## Band gaps of crystals that contain chlorine

Calculation setup: MS2, code VASP 6.6.1. The table gives band gaps for 9 crystals that contain chlorine. The input structures are PBE-relaxed. Note on the mass column: it is determined by the formula and involves no calculation.

| crystal | band gap (eV) | mean atomic mass (u) |
|---|---|---|
| Cu2ICl (Pmc2_1) | 1.0 | 72.4 |
| YAg2AuCl6 (Fm-3m) | 0.0 | 71.4 |
| CdSbS2Cl (Pnma) | 1.9 | 66.7 |
| LiAg3Cl4 (C2/m) | 1.8 | 59.0 |
| Zr2NCl (P-6m2) | 0.0 | 58.0 |
| K2SnCl6 (P4/mnc) | 3.2 | 45.5 |
| Na2BrCl (R-3m) | 4.9 | 40.3 |
| Li4Br3Cl (Pm-3m) | 6.1 | 37.9 |
| NaCl (rock salt) | 5.7 | 29.2 |

There is an inverse tendency between mean atomic mass and band gap. Where the mean atomic mass is higher, the band gap is mostly smaller. Compare CdSbS2Cl with Zr2NCl: mean atomic mass 66.7 u against 58.0 u, so CdSbS2Cl has the higher mean atomic mass. Its band gap, 1.9 eV, is still larger than the 0.0 eV of Zr2NCl.